Electron affinity, minimum direct gap and ionisation energy for a set of films with (001) faces

The entries in the table are the electron affinity, minimum direct gap and ionisation energy of 10 films with (001) faces, computed with PBEsol in Quantum ESPRESSO 7.5.

```
crystal,crystal structure,film,electron affinity (eV),minimum direct gap (eV),ionisation energy (eV)
Ge(001),diamond,"17.1 Å, H-capped",3.8,0.64,4.42
Si(001),diamond,"20.4 Å, H-capped",4.1,0.71,4.78
TaNO(001),C2/m,19.2 Å,4.4,1.85,6.10
ZnO(001),rock salt,17.1 Å,4.4,2.24,5.18
Mg2ZnO3(001),C2/m,5.7 Å,3.8,2.24,5.81
LaGaO3(001),Pnma,5.5 Å,2.9,2.52,5.43
Y2O3(001),P-42_1c,8.8 Å,1.7,2.60,4.07
CaO(001),rock salt,11.9 Å,1.1,3.06,4.12
CsI(001),rock salt,15.3 Å,1.6,3.93,5.48
LiCl(001),rock salt,5.1 Å,1.3,5.96,7.14
```

The electron affinity and the minimum direct gap run roughly against each other: a larger electron affinity usually comes with a smaller minimum direct gap. ZnO(001) and Ge(001) go against this trend. ZnO(001) has the larger electron affinity of the two (4.4 eV against 3.8 eV), yet its minimum direct gap, 2.24 eV, is larger than that of Ge(001), 0.64 eV. Of the crystals listed, LiCl(001) has the largest minimum direct gap, 5.96 eV, and Ge(001) the smallest, 0.64 eV.